**Electron affinity, ionisation energy, band gap and surface energy of films that contain thallium**

The table below lists 9 films that contain thallium with their electron affinity, ionisation energy, band gap and surface energy, all calculated with PBEsol in VASP 6.6.1.

```
crystal          crystal structure    film  electron affinity (eV)  ionisation energy (eV)  band gap (eV)  surface energy (J/m²)
VTlO3(010)                    Pbcm  21.9 Å                     4.3                   6.951            2.6                    0.2
ZnGaTlO4(11-20)                R3m   8.5 Å                     5.4                   5.934            0.5                    0.9
AlTlSeS(11-20)                 R3m   7.3 Å                     4.4                   5.491            1.1                    0.2
GaTlAsP(11-20)                P3m1   4.1 Å                     3.8                   5.438            1.6                    0.3
In2TlP3(11-20)                P3m1   4.2 Å                     3.7                   5.281            1.5                    0.5
NaTlF2(11-20)                 R-3m   5.2 Å                     2.4                   4.868            2.5                    0.4
YTlS2(11-20)                  R-3m   7.9 Å                     2.9                   4.700            1.8                    0.7
GaInTl2Se4(110)               P2/m  13.6 Å                     3.6                   4.694            1.1                    0.1
TlSbPBr(11-20)                 R3m   4.0 Å                     3.6                   4.686            1.1                    0.3
```

Crystals with a larger electron affinity mostly have a higher ionisation energy as well, although this is a tendency rather than a strict rule. An exception appears with TlSbPBr(11-20) and NaTlF2(11-20). The ionisation energy of TlSbPBr(11-20) is lower (4.686 eV, against 4.868 eV for NaTlF2(11-20)), even though TlSbPBr(11-20) has the larger electron affinity (3.6 eV, against 2.4 eV). The electron affinity ranges from 2.4 eV for NaTlF2(11-20) up to 5.4 eV for ZnGaTlO4(11-20).